Results on density of states near the Fermi level and electron mean free path at 300 K for crystals that contain carbon

Listed below are the density of states near the Fermi level and electron mean free path at 300 K of 17 crystals that contain carbon. All values are calculated, with r2SCAN as the method and the unnamed code as the program.

```json
[
  {"crystal": "Ti3CdC (Pm-3m)", "DOS within 0.2 eV of the Fermi level (states/eV per atom)": 0.66, "electron mean free path at 300 K (nm)": 4.4},
  {"crystal": "V2W3C5 (P-6m2)", "DOS within 0.2 eV of the Fermi level (states/eV per atom)": 0.51, "electron mean free path at 300 K (nm)": 2.6},
  {"crystal": "TaMoC2 (P-6m2)", "DOS within 0.2 eV of the Fermi level (states/eV per atom)": 0.49, "electron mean free path at 300 K (nm)": 3.2},
  {"crystal": "VMoC (P3m1)", "DOS within 0.2 eV of the Fermi level (states/eV per atom)": 0.47, "electron mean free path at 300 K (nm)": 7.8},
  {"crystal": "NbVBC (P3m1)", "DOS within 0.2 eV of the Fermi level (states/eV per atom)": 0.44, "electron mean free path at 300 K (nm)": 6.4},
  {"crystal": "Ta2NbCN2 (P3m1)", "DOS within 0.2 eV of the Fermi level (states/eV per atom)": 0.39, "electron mean free path at 300 K (nm)": 6.7},
  {"crystal": "Nb2SiC (P-6m2)", "DOS within 0.2 eV of the Fermi level (states/eV per atom)": 0.39, "electron mean free path at 300 K (nm)": 3.7},
  {"crystal": "ZrNb3Al2C2 (P3m1)", "DOS within 0.2 eV of the Fermi level (states/eV per atom)": 0.37, "electron mean free path at 300 K (nm)": 6.2},
  {"crystal": "HfMoCO (P3m1)", "DOS within 0.2 eV of the Fermi level (states/eV per atom)": 0.35, "electron mean free path at 300 K (nm)": 4.3},
  {"crystal": "Ti2AlC (R3m)", "DOS within 0.2 eV of the Fermi level (states/eV per atom)": 0.33, "electron mean free path at 300 K (nm)": 14.1},
  {"crystal": "TaNbC2 (R-3m)", "DOS within 0.2 eV of the Fermi level (states/eV per atom)": 0.33, "electron mean free path at 300 K (nm)": 3.4},
  {"crystal": "Zr2CN (Pnnm)", "DOS within 0.2 eV of the Fermi level (states/eV per atom)": 0.31, "electron mean free path at 300 K (nm)": 4.4},
  {"crystal": "Ta6CN2 (P-31m)", "DOS within 0.2 eV of the Fermi level (states/eV per atom)": 0.30, "electron mean free path at 300 K (nm)": 6.6},
  {"crystal": "TaMo2CN2 (P-6m2)", "DOS within 0.2 eV of the Fermi level (states/eV per atom)": 0.30, "electron mean free path at 300 K (nm)": 9.4},
  {"crystal": "ZrTaCN (P3m1)", "DOS within 0.2 eV of the Fermi level (states/eV per atom)": 0.20, "electron mean free path at 300 K (nm)": 10.4},
  {"crystal": "WC (WC type)", "DOS within 0.2 eV of the Fermi level (states/eV per atom)": 0.13, "electron mean free path at 300 K (nm)": 25.1},
  {"crystal": "HfTiC2 (R-3m)", "DOS within 0.2 eV of the Fermi level (states/eV per atom)": 0.13, "electron mean free path at 300 K (nm)": 20.5}
]
```

A distinction can be drawn between the 3 crystals that contain vanadium, with a mean density of states near the Fermi level of 0.47 states/eV per atom, and the rest, with 0.33 states/eV per atom. The table shows a tendency for the density of states near the Fermi level to decrease as the electron mean free path at 300 K increases, though not without exceptions. This does not hold for VMoC and TaNbC2. The electron mean free path at 300 K is 7.8 nm for VMoC and 3.4 nm for TaNbC2, while the density of states near the Fermi level is 0.47 states/eV per atom and 0.33 states/eV per atom, so the density of states near the Fermi level of VMoC is higher. A further exception is found for Ta2NbCN2 and Zr2CN. The electron mean free path at 300 K of Ta2NbCN2 is longer (6.7 nm against 4.4 nm), yet its density of states near the Fermi level is higher than that of Zr2CN (0.39 states/eV per atom against 0.31 states/eV per atom).